In this example we computed the band gap and mean nearest-neighbour distance of 8 films with (110) faces. Every calculation used PBEsol+D3 and was run in SIESTA 5.4.2.

| crystal | crystal structure | film | band gap (eV) | mean nearest-neighbour distance (Å) |
|---|---|---|---|---|
| RbI(110) | CsCl type | 9.2 Å | 3.3 | 3.75 |
| RbCl(110) | CsCl type | 16.5 Å | 4.7 | 3.33 |
| AlAs(110) | zinc blende | 4.1 Å | 1.8 | 2.42 |
| Sn2IF3(110) | Cmcm | 4.1 Å | 2.9 | 2.32 |
| ZnS(110) | zinc blende | 3.9 Å | 3.2 | 2.26 |
| K2Zn6O7(110) | P4_2/mnm | 7.7 Å | 0.0 | 2.00 |
| ZnO(110) | zinc blende | 4.8 Å | 1.8 | 1.90 |
| In2Ge2O7(110) | C2/m | 5.3 Å | 1.5 | 1.85 |

When we sorted the crystals by band gap, the mean nearest-neighbour distance mostly rose along with it: where the band gap was larger, the mean nearest-neighbour distance was usually larger too. Not all crystals followed this. Compared with AlAs(110), ZnS(110) had a larger band gap, 3.2 eV against 1.8 eV, and still a smaller mean nearest-neighbour distance, 2.26 Å against 2.42 Å.